## Table of maximum zone-centre phonon frequency without LO shift, shear modulus and density for crystals that contain cadmium

This table holds the maximum zone-centre phonon frequency without LO shift, shear modulus and density that I calculated for 10 crystals that contain cadmium. The calculations were done with PET-OMat-S in UPET 0.3.1.

| crystal | structure | max. phonon at Γ, no LO shift (cm⁻¹) | shear modulus (GPa) | density (g/cm³) |
|---|---|---|---|---|
| MnCd3S4 | Amm2 | 283.41 | 16 | 4.3 |
| MnZnCdSe3 | Imm2 | 214.23 | 17 | 4.9 |
| Cd2TeS | P-4m2 | 220.89 | 15 | 5.2 |
| Zn2CdNiO4 | Amm2 | 547.19 | 20 | 5.4 |
| BaSrCd4Si4 | Cm | 281.47 | 19 | 5.4 |
| CsYCd8 | C2/m | 143.69 | 8 | 5.5 |
| CdCu2O3 | P6_3mc | 480.81 | 14 | 6.0 |
| Cd6Mo | Fm-3m | 174.61 | 40 | 8.3 |
| ErYCdHg | F-43m | 119.14 | 25 | 9.2 |
| VCrCd2Pt2 | R3m | 190.56 | 12 | 10.4 |

I see no clear relation between the maximum zone-centre phonon frequency without LO shift and the shear modulus in this table.